In a series of GPAW calculations with PBEsol, the density, density of states near the Fermi level and lattice parameter a were determined for 9 crystals of space group P6/mmm that contain silicon, and the table summarizes the outcome. No calculation was needed for the mean atomic mass, which is obtained directly from the chemical formula.

```
crystal   density (g/cm³)  mean atomic mass (u)  DOS within 0.2 eV of the Fermi level (states/eV per atom)  a (Å)
LaIr3Si2           12.876                 128.6                                                        0.3   5.59
LaNi2Si3            6.352                  56.8                                                        0.5   5.19
LaZn3Si2            6.132                  65.2                                                        0.4   5.55
NbSi2               5.708                  49.7                                                        0.5   4.36
Si2Sn               4.964                  58.3                                                        0.5   4.18
BaSi2               4.400                  64.5                                                        0.6   4.11
SrSi2               3.579                  47.9                                                        0.6   4.11
YMg3Si2             2.991                  36.3                                                        0.5   5.71
CaSi2               2.677                  32.1                                                        0.5   4.06
```

A general tendency emerges from the data, in that a smaller lattice parameter a is usually found in crystals with a higher density of states near the Fermi level. An exception to the trend appears when YMg3Si2 is compared with LaZn3Si2. The density of states near the Fermi level of YMg3Si2, 0.5 states/eV per atom, is higher than that of LaZn3Si2, 0.4 states/eV per atom, and still its lattice parameter a is larger, 5.71 Å against 5.55 Å. The 3 crystals that contain lanthanum have a mean lattice parameter a of 5.44 Å, while the remaining crystals average 4.42 Å. The calculated lattice parameter a reaches its largest value for YMg3Si2, namely 5.71 Å, and its smallest for CaSi2, namely 4.06 Å.